For 10 crystals that contain gallium, longitudinal speed of sound, Grüneisen parameter and elastic constant C12 were calculated with PBEsol using Quantum ESPRESSO. The results are tabulated below.

| crystal | structure | longitudinal speed of sound (km/s) | Grüneisen parameter at 300 K | C12 (GPa) |
|---|---|---|---|---|
| Al2GaP3 | I-4m2 | 7.145 | 0.54 | 35 |
| GaP | wurtzite | 6.082 | 0.67 | 54 |
| Ga2SbP | P-4m2 | 4.797 | 0.74 | 19 |
| Ga4SbAs3 | P-43m | 4.627 | 0.76 | 46 |
| GaInN2 | R3m | 6.138 | 0.86 | 101 |
| Ga2AsN | P-4m2 | 5.457 | 0.94 | 81 |
| Ga3P2N | P3m1 | 6.056 | 0.97 | 66 |
| TaGaRu2 | Heusler | 5.789 | 1.88 | 183 |
| ScGaCu2 | Heusler | 5.082 | 2.08 | 108 |
| GaPd | P2_13 | 4.840 | 2.23 | 118 |

- The Grüneisen parameter ranges from 0.54 for Al2GaP3 to 2.23 for GaPd.
- Where the Grüneisen parameter is larger, the elastic constant C12 is mostly higher as well.
- The trend does not hold for Ga3P2N and GaInN2. With 0.97 against 0.86, the Grüneisen parameter of Ga3P2N is larger, while its elastic constant C12, 66 GPa against 101 GPa, is lower.